## Point defects in crystals that contain germanium and their maximum shift of a host atom, outward shift of the neighbours and defect formation energy

For 8 point defects in crystals that contain germanium we calculated the maximum shift of a host atom, outward shift of the neighbours and defect formation energy with PET-OMat-S in UPET, and the table collects those values.

| crystal | crystal structure | defect | max. shift of a host atom (Å) | mean outward shift of neighbours (Å) | defect formation energy (eV) |
|---|---|---|---|---|---|
| Si6GeC5 | Cm | Ge-on-C antisite (site 1 of 5), cell of 24 atoms | 0.32 | 0.285 | 2.87 |
| SiGeSn2 | P3m1 | Sn-on-Ge antisite (next to 1 Si and 3 Sn), cell of 32 atoms | 0.16 | 0.121 | 0.27 |
| Pt8Si5Ge3 | Pm | Ge-on-Si antisite (site 2 of 4), cell of 32 atoms | 0.11 | 0.057 | 0.37 |
| Pd3PtGe4 | Pm | Ge-on-Pt antisite, cell of 32 atoms | 0.15 | 0.052 | 2.20 |
| YCo2Ge2 | I4/mmm | Co-on-Ge antisite, cell of 25 atoms | 0.10 | −0.097 | 1.65 |
| Si7Ge | C2/m | Si vacancy (site 2 of 5), cell of 31 atoms | 0.44 | −0.307 | 3.39 |
| Si4Ge | R3m | Ge vacancy (site 2 of 2), cell of 29 atoms | 0.60 | −0.360 | 3.47 |
| Si5Ge | I-4m2 | Ge vacancy, cell of 29 atoms | 0.48 | −0.415 | 3.44 |

For defect formation energy, the two ends are the Ge vacancy in Si4Ge at 3.47 eV and the Sn-on-Ge antisite in SiGeSn2 at 0.27 eV. Now compare defect formation energy with maximum shift of a host atom: crystals with a higher defect formation energy mostly have a larger maximum shift of a host atom too. Against the trend, the Co-on-Ge antisite in YCo2Ge2 has a higher defect formation energy than the Sn-on-Ge antisite in SiGeSn2, 1.65 eV against 0.27 eV, and a maximum shift of a host atom that is smaller, 0.10 Å against 0.16 Å.

The energies below are for neutral defects, with atoms exchanged with the pure elements.